### Calculated band gap, volume per atom and effective electron mass of crystals that contain magnesium

Each row of the table below is one of 10 crystals that contain magnesium. The columns give the band gap, volume per atom and effective electron mass, which we calculated with PBE in VASP.

| crystal | structure | band gap (eV) | volume per atom (Å³) | electron mass (mₑ) |
|---|---|---|---|---|
| Mg6Zn3CdO10 | Pm | 2.3 | 10.2 | 0.3 |
| MgGe2O5 | Cmcm | 2.1 | 11.0 | 0.3 |
| Mg5Cd3Se3S5 | Cm | 1.8 | 25.5 | 0.2 |
| MgZn2O3 | Imm2 | 1.4 | 12.3 | 0.2 |
| MgZn3Te4 | P-43m | 1.2 | 30.7 | 0.1 |
| MgZn3CdTe5 | R3m | 0.8 | 31.8 | 0.1 |
| Mg2Zn3Cd2HgTe8 | Cm | 0.8 | 33.2 | 0.1 |
| Cs2Mg2BiSb | P4mm | 0.7 | 38.7 | 0.3 |
| Mg5HgTe4Se2 | P3m1 | 0.7 | 32.2 | 0.1 |
| MgMnTe2 | R3m | 0.6 | 33.2 | 3.2 |

As a rule, a larger band gap went along with a smaller volume per atom in this table. The rule was a tendency, and it had exceptions. The trend breaks for Mg2Zn3Cd2HgTe8 and Mg5HgTe4Se2. Although the band gap of Mg2Zn3Cd2HgTe8 is larger (0.8 eV, compared with 0.7 eV for Mg5HgTe4Se2), the volume per atom of Mg2Zn3Cd2HgTe8 is larger (33.2 Å³, compared with 32.2 Å³). Of all the crystals, Cs2Mg2BiSb had the largest volume per atom (38.7 Å³), while Mg6Zn3CdO10 had the smallest (10.2 Å³).

Band gaps from PBE usually fall below the measured values. The volumes we obtained with PBE were likely to be a little larger than measured ones, so the densities were likely a little too low.